## The density of states near the Fermi level and work function of sheets that contain selenium, as calculated

The following table holds calculated values of the density of states near the Fermi level and work function for 13 sheets that contain selenium. The calculations were done with PBEsol in GPAW. The calculations were done on structures that had previously been relaxed with PBE+D3(BJ).

| crystal | form | DOS within 0.2 eV of the Fermi level (states/eV per atom) | work function (eV) |
|---|---|---|---|
| TaWSe4 | 2 layers | 0.55 | 5.405 |
| HfVSe4 | single layer | 0.47 | 5.363 |
| ZrTeSe | single layer | 0.27 | 4.964 |
| TaMoSe4 | single layer | 0.59 | 5.449 |
| TiSe2 | single layer | 0.31 | 5.341 |
| NbSe2 | 3 layers | 0.87 | 5.598 |
| TaNbSe2S2 | single layer | 0.71 | 5.767 |
| VSnSe4 | single layer | 0.51 | 5.384 |
| ZrHf2Te3Se3 | 2 layers | 0.20 | 4.979 |
| TaSe2 | single layer | 0.80 | 5.437 |
| TiSnSe2S2 | 2 layers | 0.24 | 5.900 |
| TiSnSe4 | 2 layers | 0.23 | 5.776 |
| ZrSnSe4 | 2 layers | 0.23 | 5.849 |

The work function is largest for TiSnSe2S2 (5.900 eV) and smallest for ZrTeSe (4.964 eV). In this table, the density of states near the Fermi level does not follow the work function in any clear way.